Calculation record: mean nearest-neighbour distance and surface energy of films that contain carbon

Listed below are 7 films that contain carbon with their mean nearest-neighbour distance and surface energy, calculated in UPET 0.3.1 at the PET-OMat-S level.

| crystal | crystal structure | film | mean nearest-neighbour distance (Å) | surface energy (J/m²) |
|---|---|---|---|---|
| NbWMoC3(010) | Amm2 | 4.4 Å | 2.093 | 3.2 |
| Cr2AlC(10-10) | P6_3/mmc | 12.3 Å | 2.124 | 2.7 |
| Co2C(001) | Pnnm | 5.7 Å | 1.845 | 2.5 |
| Zr2TaC3(001) | I4/mmm | 13.8 Å | 2.233 | 1.4 |
| Nb2PC(11-20) | P6_3/mmc | 6.5 Å | 2.250 | 2.2 |
| Si2C(110) | Imma | 7.6 Å | 1.811 | 1.1 |
| Ta2SeC(010) | Imm2 | 9.7 Å | 2.303 | 1.7 |

In the table, the surface energy of NbWMoC3(010) (3.2 J/m²) is the highest, and that of Si2C(110) (1.1 J/m²) the lowest. The table shows no clear relation between the mean nearest-neighbour distance and the surface energy.